Table of mean nearest-neighbour distance, elastic constant C44, density and longitudinal speed of sound for crystals of space group P-4m2

Calculated mean nearest-neighbour distance, elastic constant C44, density and longitudinal speed of sound of 11 crystals of space group P-4m2. Method PET-MAD-S 1.6, program UPET 0.3.1.

| crystal | mean nearest-neighbour distance (Å) | C44 (GPa) | density (g/cm³) | longitudinal speed of sound (km/s) |
|---|---|---|---|---|
| Cd6Te5S | 2.7734 | 19.0 | 5.57 | 3.24 |
| WSiC2 | 1.9250 | 59.4 | 8.45 | 6.18 |
| GaAlN2 | 1.9074 | 174.2 | 4.75 | 8.71 |
| Zn6Te5S | 2.5806 | 34.4 | 5.46 | 3.93 |
| Al4Bi3As | 2.6648 | 39.0 | 5.64 | 3.96 |
| Al2PN | 2.0928 | 92.4 | 2.79 | 8.98 |
| MgCu2Se2 | 2.5184 | 32.6 | 5.25 | 4.36 |
| GeSn2C | 2.3490 | 45.4 | 6.14 | 4.58 |
| Al3Ga3Cd2 | 2.9305 | 8.9 | 5.89 | 3.79 |
| Co2NCl | 1.9357 | 17.4 | 5.60 | 5.35 |
| In4Sb3N | 2.6147 | 28.5 | 6.03 | 3.74 |

Of all entries, GaAlN2 has the highest elastic constant C44 and Al3Ga3Cd2 the lowest elastic constant C44, with 174.2 GPa and 8.9 GPa. Where longitudinal speed of sound is higher, elastic constant C44 is mostly higher as well. An exception is Co2NCl: its longitudinal speed of sound is higher than that of Zn6Te5S (5.35 km/s against 3.93 km/s), yet its elastic constant C44 is lower (17.4 GPa against 34.4 GPa). Likewise, Al3Ga3Cd2 has a higher longitudinal speed of sound than Cd6Te5S (3.79 km/s against 3.24 km/s) but a lower elastic constant C44 (8.9 GPa against 19.0 GPa). The 4 crystals that contain aluminium have a mean elastic constant C44 of 78.6 GPa, the others 33.8 GPa.